Data: formation energy and mean nearest-neighbour distance of 9 crystals of space group Imm2 that contain carbon, each value calculated in UPET with PET-MAD-S 1.6.

| crystal | formation energy (eV/atom) | mean nearest-neighbour distance (Å) |
|---|---|---|
| Zr2HfCN2 | -1.73 | 2.29 |
| Ta2CN | -0.90 | 2.23 |
| Hf2Nb3SiCN3 | -1.00 | 2.23 |
| Ti2MoCN2 | -1.24 | 2.11 |
| Si3Ge2C | 0.16 | 2.07 |
| Si2GeSnC2 | 0.23 | 2.05 |
| Nb2Si3C5 | 0.01 | 1.94 |
| ZrSi4C5 | -0.20 | 1.91 |
| SiGeC14 | 0.55 | 1.59 |

In most cases, a crystal whose mean nearest-neighbour distance is larger has a lower formation energy. Compare Si3Ge2C with ZrSi4C5: the mean nearest-neighbour distance is 2.07 Å and 1.91 Å, so Si3Ge2C has the larger mean nearest-neighbour distance. The formation energy of Si3Ge2C (0.16 eV/atom) is nevertheless higher than that of ZrSi4C5 (-0.20 eV/atom). Of the crystals in the table, 4 contain nitrogen. Their mean formation energy is -1.22 eV/atom, against 0.15 eV/atom for the remaining ones. The highest formation energy belongs to SiGeC14 (0.55 eV/atom), the lowest formation energy to Zr2HfCN2 (-1.73 eV/atom).